The net spin moments per atom of crystals that contain oxygen

The following table summarises calculated net spin moments per atom for 11 crystals that contain oxygen, obtained with r2SCAN in VASP. The geometries were taken from an earlier relaxation with LDA. The mean atomic mass given in the table is not a calculated result but follows directly from the chemical formula.

| crystal | net moment per atom (μB) | mean atomic mass (u) |
|---|---|---|
| LiNbFeO4 (Imma) | 0.57 | 31.38 |
| BaMnSO2 (P4/mmm) | 0.00 | 51.27 |
| HfTiVO6 (P3m1) | 0.11 | 41.48 |
| TaNbV2O8 (C2/m) | 0.32 | 41.98 |
| LiNbMnO4 (Imma) | 0.67 | 31.25 |
| CrPdSeO (Cm) | 0.00 | 63.35 |
| Hf2TiNbO8 (Cmm2) | 0.08 | 52.15 |
| TiNbO4 (P-4m2) | 0.17 | 34.13 |
| Hf2NbVO8 (Cmm2) | 0.17 | 52.40 |
| Hf2TiVO8 (Pmmm) | 0.08 | 48.65 |
| Mn2P2O7 (C2/m) | 0.91 | 25.80 |

The net spin moment per atom and the mean atomic mass broadly move in opposite directions. Where the net spin moment per atom is larger, the mean atomic mass is usually lower. A counterexample is provided by Hf2NbVO8, whose net spin moment per atom of 0.17 μB is larger than the 0.08 μB of Hf2TiVO8, while its mean atomic mass of 52.40 u is higher than that of Hf2TiVO8, which is 48.65 u. Taking the 3 crystals that contain manganese as one group, their mean net spin moment per atom comes to 0.53 μB, against 0.19 μB for all other crystals in the table.